### Crystals of space group P-3m1: net spin moment per atom and formation energy

For 14 crystals of space group P-3m1, the net spin moment per atom and formation energy were calculated with rev-vdW-DF2, using VASP 6.6.1, and the results are collected in the following table.

<table>
<tr><th>crystal</th><th>net moment per atom (μB)</th><th>formation energy (eV/atom)</th></tr>
<tr><td>Zr2TiVS8</td><td>0.08</td><td>-1.421</td></tr>
<tr><td>ZrVSe2S2</td><td>0.16</td><td>-1.175</td></tr>
<tr><td>MnH2O2</td><td>1.00</td><td>-1.153</td></tr>
<tr><td>Zr2VSe6</td><td>0.12</td><td>-1.102</td></tr>
<tr><td>Ni2Ge2O5</td><td>0.25</td><td>-0.866</td></tr>
<tr><td>FeCl2</td><td>1.33</td><td>-0.843</td></tr>
<tr><td>FeBr2</td><td>1.33</td><td>-0.637</td></tr>
<tr><td>CrPtSe4</td><td>0.40</td><td>-0.404</td></tr>
<tr><td>VSn3Se8</td><td>0.10</td><td>-0.379</td></tr>
<tr><td>FeI2</td><td>1.33</td><td>-0.363</td></tr>
<tr><td>FeTe2</td><td>0.34</td><td>-0.086</td></tr>
<tr><td>Co3Ni2Pd</td><td>1.08</td><td>0.061</td></tr>
<tr><td>ReWTe4</td><td>0.11</td><td>0.089</td></tr>
<tr><td>Co3Ni2Ru</td><td>0.95</td><td>0.103</td></tr>
</table>

No clear connection between the formation energy and the net spin moment per atom can be seen among these crystals. ZrVSe2S2 and MnH2O2 have nearly the same formation energy (-1.175 eV/atom and -1.153 eV/atom) but clearly different net spin moments per atom: 0.16 μB and 1.00 μB. A mean net spin moment per atom of 0.12 μB is found for the 4 crystals that contain vanadium, compared with 0.81 μB for the rest.